The table below lists the density of states near the Fermi level and degree of spin polarisation near the Fermi level of 8 crystals of space group Cmcm. All values were calculated with WC in SIESTA 5.4.2. All structures had been relaxed beforehand, using PBEsol.

\begin{tabular}{lrr}
\hline
crystal & DOS within 0.2 eV of the Fermi level (states/eV per atom) & degree of spin polarisation (\%) \\
\hline
MnCu2Sn & 0.477 & 22.0 \\
FeHO2 & 0.526 & 23.1 \\
LaCrGe2 & 0.578 & 12.0 \\
Co3SiGe & 0.612 & 10.4 \\
BaCoSO & 0.623 & 53.9 \\
FeHS2 & 0.623 & 36.6 \\
FeHSe2 & 0.774 & 52.9 \\
Fe2CoPt & 0.784 & 56.9 \\
\hline
\end{tabular}

The degree of spin polarisation near the Fermi level ranges from 10.4 % for Co3SiGe to 56.9 % for Fe2CoPt. When we compare degree of spin polarisation near the Fermi level and density of states near the Fermi level, we find that the two tend to rise together: a higher degree of spin polarisation near the Fermi level mostly goes with a higher density of states near the Fermi level. Not every crystal fits this picture. For MnCu2Sn the degree of spin polarisation near the Fermi level is 22.0 %, which is higher than the 10.4 % of Co3SiGe, but for Co3SiGe the density of states near the Fermi level is 0.612 states/eV per atom, and that of MnCu2Sn, 0.477 states/eV per atom, is lower.